Maximum atomic spin moment, distance to the site's neighbours, change in volume per atom and gap between filled and empty levels across point defects in crystals that contain hafnium

Below are calculated values of the maximum atomic spin moment, distance to the site's neighbours, change in volume per atom and gap between filled and empty levels for 8 point defects in crystals that contain hafnium. The method throughout was PBE, run in Quantum ESPRESSO 7.5.

| crystal | crystal structure | defect | max. spin moment of an atom (μB) | mean distance to neighbours (Å) | change in volume (%) | gap between filled and empty levels (eV) |
|---|---|---|---|---|---|---|
| Hf2SiSnO8 | I-4m2 | Ga-doped, cell of 48 atoms | 0.1 | 1.847 | 1.38 | 0.000 |
| HfVO4 | Pmn2_1 | W-doped, cell of 24 atoms | 1.3 | 1.946 | 2.51 | 0.000 |
| HfSnO4 | Cmmm | 25% N, −0.8% biaxial strain in the (010) plane | 0.6 | 2.089 | 0.45 | 0.000 |
| ZrHfO4 | P-4m2 | F-doped, cell of 24 atoms | 0.1 | 2.143 | 0.57 | 0.000 |
| HfTiO4 | Pmma | 6.25% N | 0.6 | 2.145 | 0.98 | 0.397 |
| HfTi3O8 | P2/m | 6.25% F | 0.3 | 2.158 | 1.70 | 0.025 |
| HfO2 | P2_1/c | 12.5% N | 0.6 | 2.272 | 1.87 | 0.302 |
| Sr2HfTiO6 | I4/m | P-doped, cell of 40 atoms | 0.3 | 2.421 | 4.40 | 0.677 |

HfTiO4 with 6.25% N and HfTi3O8 with 6.25% F have almost the same distance to the site's neighbours (2.145 Å and 2.158 Å), yet their values of gap between filled and empty levels differ clearly: 0.397 eV against 0.025 eV. There is a general tendency in the table for a larger distance to the site's neighbours to go with a larger gap between filled and empty levels, although it does not hold for every pair.

HfTi3O8 with 6.25% F goes against this: its distance to the site's neighbours is larger than that of HfTiO4 with 6.25% N (2.158 Å against 2.145 Å), yet its gap between filled and empty levels is smaller (0.025 eV against 0.397 eV). Averaged over the 3 crystals that contain titanium, the gap between filled and empty levels is 0.366 eV. For the remainder the average is 0.060 eV.